The table below lists the Poisson's ratio, transverse speed of sound, elastic constant C44 and longitudinal speed of sound of 6 crystals that contain titanium, all calculated with RPBE in SIESTA.

| crystal | structure | Poisson's ratio | transverse speed of sound (km/s) | C44 (GPa) | longitudinal speed of sound (km/s) |
|---|---|---|---|---|---|
| TiMoN2 | P-3m1 | 0.2185 | 5.4 | 228.51 | 8.92 |
| SrTiO3 | cubic perovskite | 0.2217 | 4.6 | 106.11 | 7.71 |
| TiCdSO2 | P4/mmm | 0.2691 | 3.5 | 31.67 | 6.21 |
| TiAlRu2 | Heusler | 0.2973 | 3.4 | 93.27 | 6.31 |
| TiC | zinc blende | 0.3834 | 3.3 | 61.77 | 7.66 |
| TiNbCl6 | Fm-3m | 0.2775 | 3.2 | 16.54 | 5.72 |

Of all the crystals listed, TiMoN2 has the highest elastic constant C44 (228.51 GPa) and TiNbCl6 the lowest (16.54 GPa). As a rule, though not in every case, the crystals with a higher elastic constant C44 are also those with a higher longitudinal speed of sound. A counterexample is TiAlRu2, whose elastic constant C44 (93.27 GPa) is higher than that of TiC (61.77 GPa) but whose longitudinal speed of sound (6.31 km/s) is lower than the value for TiC (7.66 km/s).